Computed formation energy, volume per atom and density for crystals of space group Imma

Calculations with SevenNet-l3i5, carried out in SevenNet, provide the formation energy, volume per atom and density of the 8 crystals of space group Imma listed below.

| crystal | formation energy (eV/atom) | volume per atom (Å³) | density (g/cm³) |
|---|---|---|---|
| Y2ZrHfO7 | -3.4840 | 13.4 | 6.301 |
| LaAlO3 | -3.3150 | 11.1 | 6.373 |
| YAlO3 | -3.2876 | 10.5 | 5.208 |
| ScAlO3 | -3.1913 | 9.8 | 4.075 |
| ZnAlInO4 | -2.0062 | 11.5 | 5.584 |
| ZrHf3N2 | -1.2721 | 15.8 | 11.499 |
| CoIrMo | -0.0718 | 13.8 | 13.959 |
| CoRh | 0.1004 | 12.5 | 10.754 |

Of the crystals in the table, ZrHf3N2 has the largest volume per atom, at 15.8 Å³, and ScAlO3 has the smallest, at 9.8 Å³. As a rule, though not without exceptions, the crystals with the higher density are also those with the larger volume per atom.

One exception is LaAlO3, compared with Y2ZrHfO7. Although the density of LaAlO3 is higher (6.373 g/cm³ against 6.301 g/cm³), its volume per atom (11.1 Å³) is smaller than that of Y2ZrHfO7 (13.4 Å³). For reference, density is given by the mean atomic mass over the volume per atom. Expressing mass in u and volume in Å³ and multiplying by 1.6605 yields the density in g/cm³. Substituting one element by its heavier group neighbours increases the volume per atom step by step (ScAlO3 9.8 Å³, YAlO3 10.5 Å³, LaAlO3 11.1 Å³). The 4 crystals that contain aluminium have a mean volume per atom of 10.7 Å³, compared with 13.9 Å³ for the remaining crystals.